### Table of Debye temperature, elastic constant C13 and longitudinal speed of sound for a set of crystals that contain magnesium

Calculations with PET-MAD-S 1.6 in UPET have now been completed for 9 crystals that contain magnesium, and the table presents the resulting Debye temperature, elastic constant C13 and longitudinal speed of sound.

| crystal | structure | elastic Debye temperature (K) | C13 (GPa) | longitudinal speed of sound (km/s) |
|---|---|---|---|---|
| MgSiAs2 | R-3m | 402.9 | 40.2 | 5.583 |
| Mg4TeSe2S | P3m1 | 255.7 | 32.0 | 4.633 |
| CaMgBiF | P4/nmm | 245.4 | 32.4 | 3.802 |
| Mg3Hg2S5 | I-4m2 | 233.4 | 50.6 | 4.280 |
| Mg3Te2Se | P3m1 | 213.9 | 24.9 | 4.014 |
| Mg2InAgSe4 | I-42m | 204.3 | 41.5 | 3.868 |
| Mg2CdTe2Se | P3m1 | 194.4 | 26.9 | 3.717 |
| Mg2Hg2TeSe3 | P3m1 | 166.6 | 29.7 | 3.300 |
| MgCdHgTe3 | P3m1 | 133.7 | 26.1 | 2.958 |

At the upper end of the range, MgSiAs2 reaches a Debye temperature of 402.9 K. At the lower end stands MgCdHgTe3, with 133.7 K. Crystals with a higher Debye temperature tend to have a higher longitudinal speed of sound as well, although the relation is not strict. One departure from the trend concerns CaMgBiF and Mg3Te2Se. With a Debye temperature of 245.4 K, CaMgBiF lies above Mg3Te2Se at 213.9 K, but its longitudinal speed of sound, 3.802 km/s, is lower than that of Mg3Te2Se, 4.014 km/s. Averaged over the 5 crystals that contain tellurium, the Debye temperature is 192.9 K. For the remaining crystals the mean is 271.5 K.